**Crystals of space group P-4m2 that contain sulfur and their lattice parameter a and effective hole mass**

The following table contains calculated lattice parameter a and effective hole mass for 6 crystals of space group P-4m2 that contain sulfur. All calculations used r2SCAN+rVV10 and were run in the unnamed plane-wave code.

```
crystal  a (Å)  hole mass (mₑ)
SiGeS4    3.42            0.98
TiSiS4    3.46            1.08
SiSnS4    3.54            1.05
SiPbS4    3.58            1.13
MgMnS2    3.95            1.62
ZnCoS2    3.96            2.10
```

As a rule, though not in every case, the effective hole mass is larger for crystals whose lattice parameter a is larger. SiSnS4 and TiSiS4 provide a counterexample. The lattice parameter a of SiSnS4 is larger (3.54 Å against 3.46 Å), but the effective hole mass of SiSnS4 is smaller (1.05 mₑ against 1.08 mₑ). The values of lattice parameter a span the interval between 3.42 Å, for SiGeS4, and 3.96 Å, for ZnCoS2.